### Density of states near the Fermi level and Fermi velocity of crystals that contain tantalum

We ran SCAN calculations in VASP 6.6.1 on 15 crystals that contain tantalum, and the table shows the resulting density of states near the Fermi level and Fermi velocity. Before these calculations, all structures were relaxed with PBEsol. While the other values are calculated, the mean atomic mass is read off from the composition given by the formula.

```
crystal   structure  mean atomic mass (u)  DOS within 0.2 eV of the Fermi level (states/eV per atom)  mean Fermi velocity (×10⁵ m/s)
TaB2         P6/mmm                  67.5                                                        0.3                             9.3
TaWN2         P-6m2                  98.2                                                        0.4                             5.8
TaMoC2         R-3m                  75.2                                                        0.4                             6.2
TaW2           Fmmm                 182.9                                                        0.4                             8.2
HfTaSi2        Pmmm                 103.9                                                        0.5                             6.4
ZrTaSi2        Pmmm                  82.1                                                        0.5                             6.3
TaNbCN         P3m1                  75.0                                                        0.5                             4.0
YTaPt2         Amm2                 165.0                                                        0.5                             4.1
TaSiGe2       P-4m2                  88.6                                                        0.7                             3.4
TaAlNiRu       P4mm                  91.9                                                        0.8                             3.6
TiTa          P-3m1                 114.4                                                        1.3                             3.1
TiTa        WC type                 114.4                                                        1.3                             3.5
TiTa           R-3m                 114.4                                                        1.4                             4.4
TiTa           Cmmm                 114.4                                                        1.6                             3.8
TiTa      CsCl type                 114.4                                                        1.9                             4.0
```

TiTa (CsCl type) shows the highest density of states near the Fermi level in this set, 1.9 states/eV per atom, and TaB2 the lowest, 0.3 states/eV per atom. On the whole, the Fermi velocity runs against the density of states near the Fermi level: where the density of states near the Fermi level is higher, the Fermi velocity tends to be lower.

The tendency does not hold for TiTa (CsCl type) and TaSiGe2. Although the density of states near the Fermi level of TiTa (CsCl type) is higher (1.9 states/eV per atom against 0.7 states/eV per atom), its Fermi velocity is higher than that of TaSiGe2 (4.0 ×10⁵ m/s against 3.4 ×10⁵ m/s). The 5 crystals that contain titanium have a mean density of states near the Fermi level of 1.5 states/eV per atom, while the others average 0.5 states/eV per atom.